For 14 crystals that contain yttrium, we calculated the densities of states near the Fermi level with r2SCAN, using the unnamed plane-wave code, and the results are collected in the table below. Before these calculations, the structures had been relaxed with PBEsol. The mean atomic mass listed here is fixed by the formula and is therefore not an outcome of the calculations.

| crystal | structure | DOS within 0.2 eV of the Fermi level (states/eV per atom) | mean atomic mass (u) |
|---|---|---|---|
| Y2AlCoO6 | P-6m2 | 0.314 | 36.0 |
| YC2 | I4/mmm | 0.240 | 37.6 |
| Y2MnCrO6 | P-6m2 | 0.130 | 38.1 |
| Y2MnFeO6 | P-6m2 | 0.077 | 38.5 |
| LaYV2O6 | P-3m1 | 0.358 | 42.6 |
| YNiC2 | Amm2 | 0.270 | 42.9 |
| YMnAl | P4/nmm | 0.521 | 56.9 |
| YMnSi | P4/nmm | 0.484 | 57.3 |
| Y2Al3SiSn | Cm | 0.279 | 57.9 |
| YCo2Ge2 | I4/mmm | 0.483 | 70.4 |
| Y2Mn2AlSb | Amm2 | 0.511 | 72.7 |
| YGa2 | P6/mmm | 0.361 | 76.1 |
| GdY5 | Amm2 | 0.832 | 100.3 |
| Y3Hf3CoHg2 | Amm2 | 1.155 | 140.3 |

- The density of states near the Fermi level ranges from 0.077 states/eV per atom for Y2MnFeO6 up to 1.155 states/eV per atom for Y3Hf3CoHg2.
- The density of states near the Fermi level and the mean atomic mass largely move together, so a higher density of states near the Fermi level mostly comes with a higher mean atomic mass.
- The trend does not hold for YMnAl and YGa2. Although the density of states near the Fermi level of YMnAl, 0.521 states/eV per atom, is higher than that of YGa2, 0.361 states/eV per atom, its mean atomic mass is lower, at 56.9 u against 76.1 u.
- For the 4 crystals that contain oxygen, the mean density of states near the Fermi level comes to 0.220 states/eV per atom, against 0.514 states/eV per atom for all others.